Listed here are 9 crystals of space group Im-3m with their Grüneisen parameter, entropy at 298 K, bulk modulus and lattice parameter a, as calculated with PBEsol in VASP.

```
crystal   Grüneisen parameter at 300 K  entropy at 298 K (J/(K·mol of atoms))  bulk modulus (GPa)  a (Å)
Ti4Be3Ru                          1.38                                     22              153.98   5.93
ScTi3Ru4                          1.74                                     27              214.93   6.15
Al3Ru4Si                          1.97                                     25              238.39   5.91
Al4Co3Ru                          1.68                                     22              200.43   5.74
Mg3CdAg4                          2.19                                     40               79.35   6.58
Al4Ru3Os                          1.88                                     26              229.12   5.96
Sc4Ag3Rh                          2.14                                     40              105.58   6.66
Sc3TiRu4                          1.77                                     30              175.39   6.27
Al4Ni3Pt                          2.20                                     29              179.09   5.85
```

Where one crystal has a larger Grüneisen parameter than another, its entropy at 298 K is usually higher too. The entropy at 298 K of Al3Ru4Si is lower than that of ScTi3Ru4 (25 J/(K·mol of atoms) against 27 J/(K·mol of atoms)), even though Al3Ru4Si has the larger Grüneisen parameter (1.97 against 1.74). I also find the tendency broken by Al4Ni3Pt and Sc4Ag3Rh. The Grüneisen parameter of Al4Ni3Pt is larger, 2.20 compared with 2.14 for Sc4Ag3Rh, but its entropy at 298 K is lower, at 29 J/(K·mol of atoms) against 40 J/(K·mol of atoms). Taking only the 6 crystals that contain ruthenium, I get a mean Grüneisen parameter of 1.74. For the rest the mean is 2.18.